Computed density of states near the Fermi level and Fermi velocity of crystals of the CsCl type that contain platinum

Here you will find calculated values of the density of states near the Fermi level and Fermi velocity for 6 crystals of the CsCl type that contain platinum. The calculations were done with LDA in FLEUR MaX-R8.1. The geometries were not relaxed with the method used for the values here, but with PBEsol. The mean atomic mass in the table is not a result of the calculations. It follows directly from the chemical formula.

```
crystal	DOS within 0.2 eV of the Fermi level (states/eV per atom)	mean Fermi velocity (×10⁵ m/s)	mean atomic mass (u)
AlPt	0.3	10.293	111.03
PdPt	1.1	5.158	150.75
TiPt	1.4	3.913	121.47
FePt	1.5	2.921	125.46
CoPt	1.9	2.203	127.01
CePt	3.2	1.812	167.60
```

Of all crystals in the table, AlPt has the highest Fermi velocity (10.293 ×10⁵ m/s) and CePt the lowest (1.812 ×10⁵ m/s). The order of the crystals by density of states near the Fermi level is the exact reverse of their order by Fermi velocity, for every crystal in the table.